Films that contain bismuth: minimum direct gap and electron affinity

The table lists the minimum direct gap and electron affinity of 12 films that contain bismuth, as calculated with HSEsol in VASP. Structural relaxation was carried out in advance with PBEsol.

```
crystal           crystal structure                    film  minimum direct gap (eV)  electron affinity (eV)
Ga2BiAs(110)                      –  9 Å, As at the surface                    0.463                    4.41
BiSb(11-20)                     R3m                  13.3 Å                    0.532                    4.30
Ga2BiSb(110)                      –  9 Å, Sb at the surface                    0.687                    4.08
Bi4Te3(11-20)                  R-3m                   8.9 Å                    0.518                    4.06
Ge2BiSbTe5(010)                  Cm                  12.1 Å                    0.981                    4.01
Cd2Ge2BiAs3(110)                  –  8 Å, Bi at the surface                    1.177                    3.98
BiSbTeO2(101)                     –  8 Å, Sb at the surface                    1.611                    3.77
Sc2BiSeBrO3(101)                  –  7 Å, Se at the surface                    3.877                    3.42
Bi2SeO2(100)                 I4/mmm                   7.7 Å                    2.263                    3.32
Sc2BiSBrO3(101)                   –   7 Å, S at the surface                    4.162                    3.31
Sc2BiBrO4(101)               P4/mmm                   3.6 Å                    4.117                    3.13
BaAgBi(11-20)              P6_3/mmc                   9.8 Å                    0.792                    3.05
```

Crystals with a larger minimum direct gap tend to have a smaller electron affinity. Against this trend, the electron affinity of Sc2BiSeBrO3(101) (3.42 eV) is larger than that of BaAgBi(11-20) (3.05 eV), even though the minimum direct gap of Sc2BiSeBrO3(101) (3.877 eV) is larger than that of BaAgBi(11-20) (0.792 eV). When the 3 crystals that contain bromine are taken separately, their mean electron affinity is 3.29 eV, against 3.89 eV for all others.